Listed below are 8 crystals of two elements together with their shear modulus and elastic constant C44. All values were calculated with r2SCAN using the unnamed code.

```json
[
  {"crystal": "CeO2 (fluorite)", "shear modulus (GPa)": 78.2, "C44 (GPa)": 55.18},
  {"crystal": "ZnS (rock salt)", "shear modulus (GPa)": 54.2, "C44 (GPa)": 63.53},
  {"crystal": "InAs (zinc blende)", "shear modulus (GPa)": 28.7, "C44 (GPa)": 38.30},
  {"crystal": "InSb (zinc blende)", "shear modulus (GPa)": 22.5, "C44 (GPa)": 29.45},
  {"crystal": "CoGe2 (fluorite)", "shear modulus (GPa)": 39.9, "C44 (GPa)": 42.11},
  {"crystal": "Al2Co (antifluorite)", "shear modulus (GPa)": 55.3, "C44 (GPa)": 52.20},
  {"crystal": "InAu (NiAs type)", "shear modulus (GPa)": 11.3, "C44 (GPa)": 35.15},
  {"crystal": "InBi (zinc blende)", "shear modulus (GPa)": 16.5, "C44 (GPa)": 21.90}
]
```

For CeO2, a shear modulus of 78.2 GPa is calculated, which is the highest in the table. The lowest shear modulus is that of InAu, 11.3 GPa. A tendency can be seen for the shear modulus to be higher in crystals whose elastic constant C44 is higher. ZnS and CeO2 go against this. Although the elastic constant C44 of ZnS (63.53 GPa) is higher than that of CeO2 (55.18 GPa), a lower shear modulus is obtained for ZnS: 54.2 GPa against 78.2 GPa. Averaged over the 4 crystals that contain indium, the shear modulus is 19.8 GPa. For the remaining crystals, the average is 56.9 GPa.